### Elastic constant C11 and Debye temperature of crystals of space group Im-3m

Using UPET 0.3.1, I obtained the elastic constant C11 and Debye temperature of 10 crystals of space group Im-3m at the PET-OMat-S level. These calculated values are listed in the table.

| crystal | C11 (GPa) | elastic Debye temperature (K) |
|---|---|---|
| Pd3Sn7 | 85.63 | 123 |
| Hf4Pt7Ge6 | 177.60 | 133 |
| Zr4Pt7Ge6 | 180.98 | 183 |
| Ti4Pd7Ge6 | 188.62 | 287 |
| AgS3 | 103.27 | 312 |
| Hf4Ni7Ge6 | 230.08 | 312 |
| Ga4FeIr3 | 314.27 | 342 |
| Al7Pd3 | 183.17 | 374 |
| Al4RhIr3 | 318.85 | 403 |
| Al4Co3Rh | 250.04 | 537 |

Crystals with a higher Debye temperature tend to have a higher elastic constant C11 as well, although the trend is not strict. I find a departure from this tendency in AgS3 and Zr4Pt7Ge6. The Debye temperature is 312 K for AgS3 and 183 K for Zr4Pt7Ge6, so it is higher for AgS3, yet the elastic constant C11 of AgS3, 103.27 GPa, is lower than the 180.98 GPa of Zr4Pt7Ge6. I also find the opposite behaviour for Al7Pd3 and Hf4Ni7Ge6, where the higher Debye temperature belongs to Al7Pd3 (374 K, compared with 312 K for Hf4Ni7Ge6) but the elastic constant C11 of Al7Pd3, 183.17 GPa, is lower than the 230.08 GPa obtained for Hf4Ni7Ge6. The 3 crystals that contain palladium have a mean elastic constant C11 of 152.47 GPa, compared with 225.01 GPa for the remaining ones.